The table below lists the bulk modulus, mean nearest-neighbour distance and longitudinal speed of sound of 21 crystals of space group I-4m2 that contain sulfur. All values were calculated with PET-OMat-S in UPET.

| crystal | bulk modulus (GPa) | mean nearest-neighbour distance (Å) | longitudinal speed of sound (km/s) |
|---|---|---|---|
| Be4CdSe3S2 | 72.4 | 2.23 | 5.561 |
| Be2Cd3TeS4 | 60.5 | 2.37 | 4.296 |
| Zn5Se2S3 | 63.3 | 2.40 | 4.820 |
| Zn2HgS3 | 60.8 | 2.40 | 4.244 |
| MgZn2SeS2 | 59.5 | 2.41 | 5.044 |
| Ga2AgAsS2 | 59.0 | 2.42 | 4.474 |
| Zn3TeS2 | 56.8 | 2.43 | 4.459 |
| Mn3SeS2 | 51.4 | 2.47 | 4.599 |
| Zn2CdSe2S | 54.4 | 2.47 | 4.179 |
| Mg3SeS2 | 50.4 | 2.49 | 5.477 |
| Zn2Cd3TeS4 | 53.3 | 2.50 | 4.085 |
| Mg5TeS4 | 48.7 | 2.51 | 5.365 |
| Mg5Se3S2 | 49.0 | 2.53 | 5.069 |
| Mg2Cd3TeS4 | 49.0 | 2.55 | 4.202 |
| MgHg4S5 | 50.1 | 2.56 | 3.408 |
| Mg2HgSe2S | 46.7 | 2.56 | 3.897 |
| Hg3SeS2 | 46.3 | 2.62 | 3.045 |
| Hg5TeS4 | 45.1 | 2.63 | 2.918 |
| KLiMnS2 | 27.7 | 2.65 | 4.097 |
| Cd5TeSe2S2 | 45.2 | 2.66 | 3.591 |
| Hg5TeSe2S2 | 41.9 | 2.68 | 2.864 |

As a rule, a higher bulk modulus goes with a smaller mean nearest-neighbour distance, though the rule need not hold for every pair. One exception is MgHg4S5. Its bulk modulus of 50.1 GPa exceeds the 48.7 GPa of Mg5TeS4, but its mean nearest-neighbour distance (2.56 Å) is larger than that of Mg5TeS4 (2.51 Å). Of all crystals in the table, Be4CdSe3S2 has the highest bulk modulus, at 72.4 GPa. The lowest bulk modulus belongs to KLiMnS2, at 27.7 GPa.